# Computed minimum direct gaps for crystals of two elements

For this sheet I ran HSE06 calculations in PySCF 2.15.1 on 10 crystals of two elements. The table gives the resulting minimum direct gaps. I took the crystal structures from earlier relaxations with r2SCAN. The mean atomic mass is not a result of my calculations. It follows directly from the formula.

```json
[
  {"crystal": "BN", "structure": "zinc blende", "mean atomic mass (u)": 12.41, "minimum direct gap (eV)": 10.527},
  {"crystal": "MgCl2", "structure": "Pnnm", "mean atomic mass (u)": 31.74, "minimum direct gap (eV)": 5.942},
  {"crystal": "CaC2", "structure": "I4/mmm", "mean atomic mass (u)": 21.37, "minimum direct gap (eV)": 3.665},
  {"crystal": "BP", "structure": "wurtzite", "mean atomic mass (u)": 20.89, "minimum direct gap (eV)": 3.671},
  {"crystal": "BaSb", "structure": "P-6m2", "mean atomic mass (u)": 129.55, "minimum direct gap (eV)": 1.424},
  {"crystal": "HfO2", "structure": "rutile", "mean atomic mass (u)": 70.16, "minimum direct gap (eV)": 5.523},
  {"crystal": "Rb2Te", "structure": "antifluorite", "mean atomic mass (u)": 99.51, "minimum direct gap (eV)": 2.791},
  {"crystal": "GaSb", "structure": "wurtzite", "mean atomic mass (u)": 95.74, "minimum direct gap (eV)": 0.569},
  {"crystal": "BiCl3", "structure": "P6_3/m", "mean atomic mass (u)": 78.83, "minimum direct gap (eV)": 4.058},
  {"crystal": "BaAs", "structure": "P-6m2", "mean atomic mass (u)": 106.13, "minimum direct gap (eV)": 1.478}
]
```

In this table BN has the largest minimum direct gap, 10.527 eV, and GaSb the smallest, 0.569 eV. In most cases, the crystal with the larger minimum direct gap has the lower mean atomic mass. Not every pair follows this. For MgCl2 the minimum direct gap is 5.942 eV and for BP it is 3.671 eV, so MgCl2 has the larger minimum direct gap, yet the mean atomic mass of MgCl2, 31.74 u, is higher than that of BP, 20.89 u. Likewise, HfO2 has a larger minimum direct gap than CaC2 (5.523 eV against 3.665 eV), but I find its mean atomic mass to be higher: 70.16 u against 21.37 u.